The mean nearest-neighbour distance and density of states near the Fermi level of sheets that contain selenium

For 7 sheets that contain selenium, the mean nearest-neighbour distance and density of states near the Fermi level come from calculations with WC in GPAW 26.7.0. The table collects them.

```
crystal,mean nearest-neighbour distance (Å),DOS within 0.2 eV of the Fermi level (states/eV per atom)
NbTeSe,2.651,1.020
Nb3Se4,2.607,0.631
ReSeS,2.433,0.591
NbWSe4,2.541,0.591
TiMoTeSe3,2.557,0.588
VWSe4,2.491,0.563
Y3Se4,2.789,0.249
```

The density of states near the Fermi level is highest for NbTeSe (1.020 states/eV per atom) and lowest for Y3Se4 (0.249 states/eV per atom). In this table, the mean nearest-neighbour distance and the density of states near the Fermi level show no clear relation. The 3 crystals that contain niobium have a mean density of states near the Fermi level of 0.747 states/eV per atom. The others have a mean of 0.498 states/eV per atom.